Calculated formation energy, net spin moment per atom and volume per atom for crystals that contain tungsten

Below are 7 crystals that contain tungsten. For each, the formation energy, net spin moment per atom and volume per atom are given. The values come from rev-vdW-DF2 calculations in VASP.

| crystal | structure | formation energy (eV/atom) | net moment per atom (μB) | volume per atom (Å³) |
|---|---|---|---|---|
| V2W2Te7Se | P3m1 | -0.220 | 0.14 | 24.6 |
| NiPdW2O8 | Immm | -1.642 | 0.13 | 11.1 |
| VWTe3Se | P3m1 | -0.276 | 0.13 | 24.0 |
| V2WMoS8 | P-6m2 | -1.023 | 0.12 | 17.5 |
| V2WMoO8 | P-6m2 | -2.166 | 0.10 | 11.0 |
| VW2SnS8 | Imm2 | -0.697 | 0.09 | 18.9 |
| ReWS4 | P-6m2 | -0.671 | 0.08 | 17.8 |

The largest volume per atom belongs to V2W2Te7Se, at 24.6 Å³. The smallest volume per atom belongs to V2WMoO8, at 11.0 Å³. As a rule, the volume per atom is larger where the formation energy is higher. The rule is not strict. Compare ReWS4 and VW2SnS8. The formation energy of ReWS4 is higher: -0.671 eV/atom against -0.697 eV/atom. But its volume per atom is smaller: 17.8 Å³ against 18.9 Å³.